**Calculated density of states near the Fermi level and maximum atomic spin moment of point defects in crystals that contain iron**

Here we collect 18 point defects in crystals that contain iron. For each one the table gives the density of states near the Fermi level and maximum atomic spin moment, calculated with PBEsol using GPAW. Structure relaxation was done beforehand, using PBE.

| crystal | crystal structure | defect | DOS within 0.4 eV of the Fermi level (states/eV per atom) | max. spin moment of an atom (μB) |
|---|---|---|---|---|
| FeSi2 | P4/mmm | B interstitial, cell of 25 atoms | 0.44 | 0.0 |
| LiFeAs | P4/nmm | 25% Zn | 0.60 | 0.0 |
| Fe3Re | P6_3/mmc | 25% Ti | 1.22 | 0.5 |
| TiFeSb | half-Heusler | Zr-doped, cell of 24 atoms | 0.95 | 1.2 |
| FeNiB2 | Pmc2_1 | 25% S | 0.64 | 1.4 |
| FeCo2Sn3 | Pmma | 16.7% Ge | 0.88 | 1.6 |
| LuFe2 | cubic Laves | 12.5% Sc | 0.92 | 1.8 |
| Fe3N | P6_322 | 25% B | 0.85 | 2.1 |
| Fe | bcc | 3.12% Li | 0.96 | 2.2 |
| FeCo | R-3m | Fe-on-Co antisite, cell of 32 atoms | 1.32 | 2.4 |
| Fe7Co | Im-3m | Au-doped, cell of 32 atoms | 0.84 | 2.4 |
| FeCoSi | P-3m1 | 25% Ga, −1.2% biaxial strain in the (0001) plane | 0.67 | 2.7 |
| Fe3Pt | Cu3Au type | 16.7% Co | 1.07 | 2.7 |
| FeCoNiPt | Pmmm | 25% Au, −1% biaxial strain in the (001) plane | 0.83 | 2.9 |
| Fe3Ni3Pt2 | P-4m2 | 16.7% Ga | 0.91 | 2.9 |
| MnFeNi2 | P4/mmm | 25% Co | 1.05 | 3.1 |
| In2FeS4 | spinel | 25% Co | 0.52 | 3.2 |
| FeRh | CsCl type | 25% Mn | 0.94 | 3.5 |

Zr-doped TiFeSb and FeRh with 25% Mn almost match in density of states near the Fermi level, at 0.95 states/eV per atom and 0.94 states/eV per atom, but differ clearly in maximum atomic spin moment, at 1.2 μB and 3.5 μB. In this table there is no clear relation between density of states near the Fermi level and maximum atomic spin moment.